Below are 19 sheets that contain oxygen. Their electron affinity and minimum direct gap were calculated using HSE06@PBE as implemented in GPAW 26.7.0. Before the calculations, the structures were relaxed using PBE+D3(BJ).

| crystal | form | electron affinity (eV) | minimum direct gap (eV) |
|---|---|---|---|
| HgSO4 | single layer | 4.54 | 4.2 |
| LiPH2O2 | single layer | 0.68 | 6.8 |
| AlHO2 | 3 layers | 0.97 | 6.1 |
| PtO2 | turned 180°, O over O | 5.04 | 3.5 |
| LaYI2O2 | single layer | 2.15 | 5.0 |
| BiClO | single layer | 4.39 | 4.7 |
| Li2TeO3 | single layer | 1.19 | 5.6 |
| CdMoTeO6 | single layer | 4.32 | 4.8 |
| AgSO3F | single layer | 4.02 | 4.1 |
| NbIBrO | 2 layers | 4.20 | 1.9 |
| CaH2O2 | 3 layers | 0.87 | 5.3 |
| Bi2S2O | single layer | 3.99 | 1.2 |
| Hg2GeO4 | single layer | 4.07 | 4.3 |
| SnO | single layer | 2.69 | 3.6 |
| H3OF | single layer | 1.42 | 9.2 |
| AgNO2 | single layer | 4.61 | 3.5 |
| Ta2Mo2O11 | single layer | 5.31 | 4.5 |
| SrH4O3 | 2 layers | 1.86 | 5.9 |
| LiIO4 | 2 layers | 5.65 | 4.0 |

On the whole, the electron affinity is smaller where the minimum direct gap is larger. Not every pair fits. Ta2Mo2O11 has a minimum direct gap of 4.5 eV and Bi2S2O one of 1.2 eV, yet the electron affinity of Ta2Mo2O11 (5.31 eV) is larger than that of Bi2S2O (3.99 eV). At the top end, LiIO4 reaches an electron affinity of 5.65 eV, and at the bottom end LiPH2O2 has 0.68 eV.